Calculations with revTPSS in VASP 6.6.1 give the maximum atomic spin moments of the 7 crystals of two elements listed in the table below. The structures used here are not relaxed with the present method but had been relaxed earlier with PBE. One column stands apart: the mean atomic mass is fixed by the formula and is not a result of the calculations.

| crystal | structure | max. spin moment of an atom (μB) | mean atomic mass (u) |
|---|---|---|---|
| Co3Cu5 | P2/m | 1.78 | 61.82 |
| CoCu | P4/mmm | 1.78 | 61.24 |
| FePt | R-3m | 2.95 | 125.46 |
| Fe2Ru | Fmmm | 2.61 | 70.92 |
| FePd | R-3m | 2.98 | 81.13 |
| AlCo | R-3m | 0.84 | 42.96 |
| FeNi | R-3m | 2.62 | 57.27 |

Crystals with a larger maximum atomic spin moment tend to have a higher mean atomic mass as well, though the rule is not without exceptions. One departure from the rule is found in FeNi, whose maximum atomic spin moment of 2.62 μB is larger than the 1.78 μB of Co3Cu5, while its mean atomic mass of 57.27 u is lower than the 61.82 u of Co3Cu5.